# Longitudinal speed of sound, Poisson's ratio, transverse speed of sound and lattice parameter a of crystals of space group P-31m

This table reports the longitudinal speed of sound, Poisson's ratio, transverse speed of sound and lattice parameter a of 6 crystals of space group P-31m, calculated with PBEsol using the unnamed code.

```
crystal  longitudinal speed of sound (km/s)  Poisson's ratio  transverse speed of sound (km/s)   a (Å)
Pd2Pt7                                4.319           0.3816                              1.89  4.7833
Li2HfF6                               4.636           0.2425                              2.70  4.9714
Li2NbF6                               5.273           0.2643                              2.98  4.9428
Li2ZrF6                               5.458           0.2453                              3.17  4.9779
NbMoN2                                8.320           0.2708                              4.66  4.9733
Nb5MoN6                               8.513           0.2452                              4.95  5.0075
```

In most cases, a larger lattice parameter a goes together with a higher transverse speed of sound. This does not hold for Li2HfF6 compared with Li2NbF6. With a larger lattice parameter a, 4.9714 Å versus 4.9428 Å, Li2HfF6 nonetheless has a lower transverse speed of sound, 2.70 km/s versus 2.98 km/s. A similar lattice parameter a does not guarantee a similar transverse speed of sound: Li2HfF6 and NbMoN2 have 4.9714 Å and 4.9733 Å, respectively, but 2.70 km/s and 4.66 km/s.